Calculated values of formation energy, density and mean nearest-neighbour distance for 15 crystals that contain gold are collected in the table. The calculations used PBEsol in VASP 6.6.1.

```
crystal,structure,formation energy (eV/atom),density (g/cm³),mean nearest-neighbour distance (Å)
Al2NiAu,P3m1,-0.16,8.77,2.54
NiAu2Sn,Heusler,0.03,14.38,2.78
Mn2Co3Au3,P-4m2,0.10,13.46,2.60
InAu2,C2/m,-0.12,15.02,2.80
Ti2CuAuSi4,P-4m2,-0.48,6.86,2.57
Gd2AuBi4,P-4m2,-0.62,11.40,3.02
La2AuSi3Ge3,Amm2,-0.45,6.82,2.58
InAuS3,C2/c,-0.25,6.31,2.40
V3Au,Pm-3n,-0.09,10.45,2.47
In2Ag5Au,C222,-0.09,11.30,2.91
InAg6Au,P4/mmm,-0.05,11.57,2.87
Ni3Au,Imm2,0.15,12.71,2.48
Au3SbS3,R3c,-0.12,9.04,2.35
CuAu2Sn,P4mm,-0.05,13.81,2.65
InAuSeS,P4mm,-0.20,8.51,2.67
```

InAu2 shows the highest density here (15.02 g/cm³), InAuS3 the lowest (6.31 g/cm³). As a rule, a higher formation energy goes with a higher density in this table. Al2NiAu runs against this: its formation energy is higher than that of Gd2AuBi4 (-0.16 eV/atom against -0.62 eV/atom), yet its density, 8.77 g/cm³, is lower than the 11.40 g/cm³ of Gd2AuBi4. On average, the density is 7.95 g/cm³ for the 3 crystals that contain sulfur and 11.38 g/cm³ for the others.